Data on crystals of space group P3m1 that contain arsenic: mean nearest-neighbour distance and formation energy

The table below gives the mean nearest-neighbour distance and formation energy of 15 crystals of space group P3m1 that contain arsenic, calculated with LDA in CP2K.

```
crystal      mean nearest-neighbour distance (Å)  formation energy (eV/atom)
Ga2InB3As6                                2.2596                      0.2218
In4SbAsN2                                 2.3258                      0.1036
Al2Sb2AsP3                                2.4621                     -0.0288
Ga2In4As3N3                               2.2009                     -0.0586
AlSbAsP                                   2.4678                     -0.0642
In3As2P                                   2.5732                     -0.2059
CuBiAsCl                                  2.4165                     -0.2544
Ga3InAs4                                  2.4590                     -0.2675
Ga3InAsN3                                 2.0320                     -0.3006
Ga3InAsP3                                 2.3789                     -0.3151
Al3Ga5As5N3                               2.1477                     -0.3491
Al2Ga4As3N3                               2.0844                     -0.4260
Al6SbAs5                                  2.4507                     -0.4279
LaAlAsP                                   2.5323                     -0.5341
Al2AsN                                    2.0300                     -0.6879
```

- The formation energy ranges from -0.6879 eV/atom for Al2AsN to 0.2218 eV/atom for Ga2InB3As6.
- In this table the formation energy and the mean nearest-neighbour distance show no clear relation.
- The mean formation energy is -0.1175 eV/atom for the 7 crystals that contain indium and -0.3466 eV/atom for the remainder.